# Table of mean nearest-neighbour distance and surface energy for films with (0001) faces

Below are the mean nearest-neighbour distance and surface energy of 9 films with (0001) faces. All values were calculated with MEAM using LAMMPS.

```
crystal       crystal structure    film  mean nearest-neighbour distance (Å)  surface energy (J/m²)
Al3Ni2(0001)              P-3m1  14.8 Å                                2.442                    1.2
Pb(0001)                    hcp  14.9 Å                                3.433                    0.4
LiMg2(0001)            P6_3/mmc   7.6 Å                                3.038                    0.7
Rh(0001)                    hcp  19.5 Å                                2.682                    2.5
Fe2Ni(0001)           CdI2 type  12.1 Å                                2.412                    2.3
Ag(0001)               P6_3/mmc  11.9 Å                                2.847                    0.8
Ir(0001)                    hcp  20.0 Å                                2.711                    2.8
Pd(0001)                    hcp  11.4 Å                                2.741                    1.4
Ti(0001)                    hcp  13.8 Å                                2.900                    2.1
```

In most cases, the crystals whose mean nearest-neighbour distance is larger have a lower surface energy. Compared with Al3Ni2(0001), Ir(0001) has the larger mean nearest-neighbour distance (2.711 Å against 2.442 Å), yet its surface energy, at 2.8 J/m² against 1.2 J/m², is higher. Of all entries, Pb(0001) has the largest mean nearest-neighbour distance, at 3.433 Å, and Fe2Ni(0001) the smallest, at 2.412 Å. Close in mean nearest-neighbour distance (2.442 Å and 2.412 Å), Al3Ni2(0001) and Fe2Ni(0001) are clearly apart in surface energy (1.2 J/m² and 2.3 J/m²).